**The minimum direct gap, density and mean nearest-neighbour distance of crystals that contain tin**

In the following table, 15 crystals that contain tin are compared by their minimum direct gap, density and mean nearest-neighbour distance, each value calculated with r2SCAN in VASP.

| crystal | structure | minimum direct gap (eV) | density (g/cm³) | mean nearest-neighbour distance (Å) |
|---|---|---|---|---|
| SnPb2S3 | I4/mmm | 0.17 | 6.698 | 2.92 |
| CsRbSnI5Br | Imm2 | 0.52 | 4.412 | 3.10 |
| SnPb2Te2Se | P-3m1 | 0.61 | 7.460 | 3.15 |
| Ag2SnPbO4 | P-6m2 | 0.73 | 7.506 | 2.17 |
| Si11Sn | C2 | 0.83 | 2.801 | 2.37 |
| SnPb4Te5 | R-3m | 0.86 | 7.656 | 3.24 |
| SiSn3O8 | C2/m | 2.11 | 6.482 | 1.90 |
| Hf2SnPbO6 | P4/mmm | 2.46 | 9.341 | 2.22 |
| CdMoSnO6 | P312 | 2.46 | 6.093 | 1.99 |
| ZrTiSn2O6 | R3m | 2.50 | 5.766 | 2.00 |
| Hf2TiSnO8 | I-42m | 2.73 | 8.314 | 1.97 |
| Li2SnN2 | P-3m1 | 2.82 | 5.332 | 2.09 |
| GeSnO4 | P6_3mc | 2.84 | 2.878 | 1.75 |
| Mg2ZnSnO4 | I4mm | 2.87 | 5.318 | 2.07 |
| HfSnO4 | P2_1/m | 3.60 | 8.647 | 2.03 |

SnPb4Te5 has the largest mean nearest-neighbour distance in the table, 3.24 Å, and GeSnO4 the smallest mean nearest-neighbour distance, 1.75 Å. A tendency can be seen for the minimum direct gap to be smaller in crystals whose mean nearest-neighbour distance is larger.

An exception to the tendency is found in Li2SnN2 and SiSn3O8, where the mean nearest-neighbour distance is larger for Li2SnN2 (2.09 Å versus 1.90 Å) while the minimum direct gap of Li2SnN2 is larger (2.82 eV versus 2.11 eV). Another counterexample is provided by SnPb4Te5 and SnPb2S3. With 3.24 Å, SnPb4Te5 has a larger mean nearest-neighbour distance than SnPb2S3, which has 2.92 Å, but the minimum direct gap of SnPb4Te5, 0.86 eV, is larger than that of SnPb2S3, 0.17 eV.